Density, volume per atom and formation energy in a set of crystals of space group Amm2

We used MACE 0.3.16 with MACE-MPA-0+D3(BJ) to calculate the density, volume per atom and formation energy of 8 crystals of space group Amm2. The table shows what came out.

```
crystal,density (g/cm³),volume per atom (Å³),formation energy (eV/atom)
MgSiP2O8,3.3,10.22,-2.504
MgSiAs2O8,4.0,11.52,-1.844
SrCaLi4Nb4O14,4.4,11.88,-2.810
MgSiSb2O8,4.7,12.51,-1.785
Zr3SiO8,5.4,11.01,-3.212
Zn3CdO4,5.6,13.82,-1.411
NaScHf2O6,6.4,13.62,-3.300
ZrHf2Pb3O9,9.2,14.56,-2.738
```

Most of the time, the crystals whose volume per atom is larger are also the ones whose density is higher. This does not hold for SrCaLi4Nb4O14 and Zr3SiO8, though: the volume per atom of SrCaLi4Nb4O14 is larger (11.88 Å³ compared with 11.01 Å³), yet its density is lower than that of Zr3SiO8 (4.4 g/cm³ compared with 5.4 g/cm³). The mean atomic mass in u divided by the volume per atom in Å³, times 1.6605, gives the density in g/cm³.